Computed maximum atomic spin moments of crystals of three elements

Calculations with LDA, performed in Quantum ESPRESSO 7.5, yield the maximum atomic spin moments of the 12 crystals of three elements listed below. The crystal structures had previously been relaxed with PBE. No calculation enters the mean atomic mass, which is given by the formula of each crystal.

| crystal | structure | max. spin moment of an atom (μB) | mean atomic mass (u) |
|---|---|---|---|
| KCo2Hg9 | P6/mmm | 1.3 | 163.52 |
| AlMo4Se8 | F-43m | 0.0 | 80.20 |
| Mn3SnN | R-3m | 2.0 | 59.51 |
| Mn2InAu | P4/mmm | 3.5 | 105.42 |
| TiAlCo2 | P4/mmm | 0.0 | 48.18 |
| Ni2CuPt | P-6m2 | 0.6 | 94.00 |
| Zn5CuO6 | Cm | 0.0 | 40.54 |
| Mn3Zn4Cu | Im-3m | 3.1 | 61.23 |
| TiVO4 | Pc | 0.7 | 27.13 |
| VWO4 | P2_1/c | 1.4 | 49.80 |
| GaNi6Ge | P4/mmm | 0.0 | 61.81 |
| MnNiP | Pnma | 2.1 | 48.20 |

No systematic dependence of the mean atomic mass on the maximum atomic spin moment can be discerned among the crystals listed. The mean maximum atomic spin moment is 2.7 μB over the 4 crystals that contain manganese and 0.5 μB over the remaining ones.